Films that contain gallium: ionisation energy and band gap

The following table gives ionisation energy and band gap for 16 films that contain gallium, as calculated by VASP at the r2SCAN+rVV10 level. Before the property calculations, each structure was relaxed with r2SCAN.

| crystal | crystal structure | film | ionisation energy (eV) | band gap (eV) |
|---|---|---|---|---|
| ScAl2GaO6(10-10) | P-3m1 | 10.9 Å | 6.3 | 2.964 |
| Ga2O3(0001) | R-3c | 4.5 Å | 6.3 | 2.848 |
| AlGaS3(010) | Cc | 12.8 Å | 6.7 | 2.538 |
| GaBN2(11-20) | P3m1 | 7.2 Å | 5.4 | 2.374 |
| GaInS3(100) | C2/m | 8.0 Å | 7.1 | 1.949 |
| Ga3AsN2(110) | Cmc2_1 | 10.3 Å | 5.7 | 1.512 |
| Ga2SbAs(11-20) | P3m1 | 8.3 Å | 5.2 | 1.301 |
| Ga2PN(11-20) | R3m | 7.0 Å | 5.5 | 1.293 |
| AlGa2As3(11-20) | P3m1 | 10.0 Å | 5.3 | 1.061 |
| Al2GaN3(11-20) | P-3m1 | 8.7 Å | 4.9 | 0.860 |
| GaInAsN(11-20) | P3m1 | 7.5 Å | 5.3 | 0.808 |
| Ga2InSb3(100) | I-4m2 | 8.8 Å | 4.7 | 0.690 |
| GaSb(10-10) | wurtzite | 15.2 Å | 4.6 | 0.608 |
| Ga2AsN(11-20) | R3m | 5.4 Å | 5.2 | 0.588 |
| GaAlAs2(11-20) | R3m | 6.0 Å | 5.5 | 0.576 |
| GaIn2Sb3(010) | Imm2 | 20.3 Å | 4.6 | 0.438 |

For GaBN2(11-20) and Ga2PN(11-20), ionisation energy is nearly the same, 5.4 eV and 5.5 eV. Band gap, at 2.374 eV and 1.293 eV, is clearly different. Ionisation energy and band gap tend to rise together across the table. The tendency does not hold for GaAlAs2(11-20) compared with Ga2SbAs(11-20). Although GaAlAs2(11-20) has the higher ionisation energy (5.5 eV, against 5.2 eV for Ga2SbAs(11-20)), its band gap of 0.576 eV is smaller than the 1.301 eV of Ga2SbAs(11-20). The 4 crystals that contain antimony have a mean ionisation energy of 4.8 eV. For the others, the mean is 5.8 eV.